Density of states at the Fermi level, formation energy and mean nearest-neighbour distance of crystals of space group R-3m

The density of states at the Fermi level, formation energy and mean nearest-neighbour distance shown below were not measured but calculated, with PBEsol in GPAW, for 6 crystals of space group R-3m.

```
crystal  DOS at the Fermi level (states/eV per atom)  formation energy (eV/atom)  mean nearest-neighbour distance (Å)
TaNbC2                                         0.342                       -0.67                               2.2179
In2TeS                                         0.496                       -0.34                               2.8817
Al2SbP                                         0.358                       -0.17                               2.6117
Al2BiP                                         0.404                       -0.11                               2.6456
TiCu                                           1.149                        0.10                               2.6614
TiMo                                           1.271                        0.18                               2.6620
```

Reading down the column, we find that the mean nearest-neighbour distance is largest for In2TeS, at 2.8817 Å, and smallest for TaNbC2, at 2.2179 Å. The density of states at the Fermi level and the mean nearest-neighbour distance generally go up together here: where the density of states at the Fermi level is higher, the mean nearest-neighbour distance is usually larger too. We should not expect the rule to hold for every pair. For TiCu and In2TeS, the density of states at the Fermi level values are 1.149 states/eV per atom and 0.496 states/eV per atom, so TiCu has the higher one, but the mean nearest-neighbour distance values are 2.6614 Å and 2.8817 Å, and the mean nearest-neighbour distance of TiCu is smaller.